## Computed Fermi velocity and maximum atomic spin moment for crystals that contain manganese

The following table gives calculated values for 10 crystals that contain manganese. The Fermi velocity and maximum atomic spin moment were computed with AM05, and all runs were performed with VASP. All calculations start from structures that had previously been relaxed with PBEsol.

```
crystal             mean Fermi velocity (×10⁵ m/s)  max. spin moment of an atom (μB)
MnNi2Si (Heusler)                             3.90                               3.2
Mn2TeSe (P-6m2)                               3.27                               3.8
MnFe3 (Cmmm)                                  2.96                               2.2
VMnP2 (P-3m1)                                 2.46                               1.4
Mn2CuPt (F-43m)                               2.43                               3.5
MnFe3 (P4/mmm)                                2.42                               2.3
VMnSb2 (P-3m1)                                2.11                               2.9
MnFe2Co (P4/mmm)                              2.04                               2.3
Mn2AsCl (P3m1)                                1.88                               4.2
Mn3Ge (Cu3Au type)                            1.86                               1.7
```

A comparison of Fermi velocity and maximum atomic spin moment across the table reveals no clear trend. Although the Fermi velocity of Mn2AsCl (1.88 ×10⁵ m/s) is close to that of Mn3Ge (1.86 ×10⁵ m/s), their maximum atomic spin moments differ markedly, at 4.2 μB and 1.7 μB. The maximum atomic spin moment ranges from 1.4 μB for VMnP2 to 4.2 μB for Mn2AsCl.